In this section I turn to 8 point defects in crystals that contain hafnium. Their change in volume per atom, distance to the site's neighbours and density of states near the Fermi level, as listed below, come from calculations with PBEsol that I carried out in VASP 6.6.1.

| crystal | crystal structure | defect | change in volume (%) | mean distance to neighbours (Å) | DOS within 0.4 eV of the Fermi level (states/eV per atom) |
|---|---|---|---|---|---|
| HfTiVN3 | P-3m1 | 25% Zr | 2.12 | 2.25 | 0.5 |
| HfTiBN | R3m | 14.3% C | 0.45 | 2.22 | 0.3 |
| Zr2Hf3N5 | C2/m | 20% O | 0.12 | 2.32 | 0.3 |
| Zr3Hf2N5 | R-3m | 20% O | 0.00 | 2.31 | 0.3 |
| Zr3Hf2Pb | P-6m2 | 8.33% Ti | −0.98 | 3.14 | 0.9 |
| ZrHfN2 | Pmma | 12.5% W | −0.99 | 2.21 | 0.3 |
| HfTaC2 | P4/mmm | 25% N | −1.25 | 2.25 | 0.3 |
| ZrHfAl4C5 | R3m | 20% N | −2.50 | 2.04 | 0.1 |

- On the whole, crystals with a higher density of states near the Fermi level also have a larger distance to the site's neighbours, although the rule is not without exceptions.
- A counterexample: HfTiVN3 with 25% Zr (density of states near the Fermi level 0.5 states/eV per atom, distance to the site's neighbours 2.25 Å) and Zr2Hf3N5 with 20% O (density of states near the Fermi level 0.3 states/eV per atom, distance to the site's neighbours 2.32 Å). The density of states near the Fermi level of HfTiVN3 with 25% Zr is higher, yet its distance to the site's neighbours is smaller.
- No crystal in the table exceeds Zr3Hf2Pb with 8.33% Ti in distance to the site's neighbours (3.14 Å), and none falls below ZrHfAl4C5 with 20% N (2.04 Å).